For 7 crystals that contain gold, the density of states near the Fermi level and volume per atom were calculated with PBEsol+D3(BJ) using GPAW, and the results are collected below. The mean atomic mass needs no calculation, since the formula alone fixes it.

| crystal | structure | DOS within 0.2 eV of the Fermi level (states/eV per atom) | volume per atom (Å³) | mean atomic mass (u) |
|---|---|---|---|---|
| AuSn | NiAs type | 0.32 | 21.738 | 158 |
| InAuSb2 | P-4m2 | 0.47 | 30.267 | 139 |
| Li2AuGe | F-43m | 0.24 | 13.937 | 71 |
| Cu3Au | Cu3Au type | 0.28 | 12.427 | 97 |
| Ag2AuBi | P-6m2 | 0.31 | 19.508 | 155 |
| Li2AuSn | F-43m | 0.24 | 15.925 | 82 |
| Ag2AuSb | P-6m2 | 0.33 | 18.340 | 134 |

In general, where the volume per atom is larger, the density of states near the Fermi level is higher too, with some exceptions. Li2AuSn does not fit this tendency. Its volume per atom is larger than that of Cu3Au (15.925 Å³ against 12.427 Å³), yet its density of states near the Fermi level is lower (0.24 states/eV per atom against 0.28 states/eV per atom).